Point defects in crystals that contain carbon, change in volume per atom and distance to the site's neighbours

Calculated values of the change in volume per atom and distance to the site's neighbours follow for 6 point defects in crystals that contain carbon. The method is SG4, and the program is VASP.

| crystal | crystal structure | defect | change in volume (%) | mean distance to neighbours (Å) |
|---|---|---|---|---|
| Zr5Ga2C3 | R-3m | Ta-doped, cell of 30 atoms | -1.213 | 2.2996 |
| TaC | rock salt | Sb-doped, cell of 54 atoms | 0.788 | 2.2335 |
| Sc2C | CdI2 type | Zr-doped, cell of 27 atoms | -0.405 | 2.2208 |
| Hf2CN4 | P-3m1 | Sn-doped, cell of 28 atoms | 0.833 | 2.0885 |
| SiC | P3m1 | O-doped, cell of 70 atoms | 0.073 | 2.0238 |
| Y2CN2O2 | P6_3/mmc | Si-doped, cell of 42 atoms | 1.754 | 1.5808 |

The change in volume per atom ranges from -1.213 % for Ta-doped Zr5Ga2C3 to 1.754 % for Si-doped Y2CN2O2. Crystals with a larger change in volume per atom mostly have a smaller distance to the site's neighbours. An exception: Sb-doped TaC, with a larger change in volume per atom than Zr-doped Sc2C (0.788 % against -0.405 %), has a distance to the site's neighbours of 2.2335 Å, which is larger than the 2.2208 Å of Zr-doped Sc2C.